Each row of the table is one of 16 crystals of three elements, with its formation energy and volume per atom as obtained from MACE-MPA-0+D3(BJ) calculations in MACE.

\begin{tabular}{lrr}
\hline
crystal & formation energy (eV/atom) & volume per atom (Å³) \\
\hline
BiSbO4 (Cmmm) & -1.54 & 14.474 \\
LiHO (R3m) & -1.68 & 7.819 \\
LuGa3O6 (Cm) & -2.51 & 11.795 \\
ZrSn2S6 (C2/m) & -0.88 & 22.154 \\
TiGeO4 (P6\_3mc) & -2.40 & 22.903 \\
CdPbI4 (P2/m) & -0.92 & 38.469 \\
HfGeO4 (P-4m2) & -2.61 & 10.544 \\
LuScO3 (C2/m) & -3.78 & 12.015 \\
HfSnO4 (P2\_1/c) & -2.81 & 12.480 \\
Al3InAs4 (Cc) & -0.35 & 24.004 \\
SrZrO3 (Imma) & -3.49 & 14.165 \\
GaIn3Se4 (Pm) & -0.52 & 28.782 \\
Rb3NbS4 (I-42m) & -1.18 & 38.967 \\
Sn5Se2S8 (P3m1) & -0.52 & 22.952 \\
BiClO (P4/nmm) & -1.55 & 18.578 \\
Cd2TeSe (Pmc2\_1) & -0.46 & 31.823 \\
\hline
\end{tabular}

Looking at the volume per atom column, Rb3NbS4 comes out on top with 38.967 Å³ and LiHO at the bottom with 7.819 Å³. The volume per atom mostly follows the formation energy, so that a higher formation energy tends to come with a larger volume per atom. One exception is LiHO compared with SrZrO3: its formation energy is higher, -1.68 eV/atom against -3.49 eV/atom, but its volume per atom of 7.819 Å³ is smaller than the 14.165 Å³ of SrZrO3. Al3InAs4 and Rb3NbS4 also depart from the tendency: the formation energy is higher for Al3InAs4 (-0.35 eV/atom) than for Rb3NbS4 (-1.18 eV/atom), whereas the volume per atom is smaller for Al3InAs4 (24.004 Å³) than for Rb3NbS4 (38.967 Å³). Among the crystals, 9 contain oxygen. Their mean volume per atom is 13.864 Å³, compared with 29.593 Å³ for the remaining ones.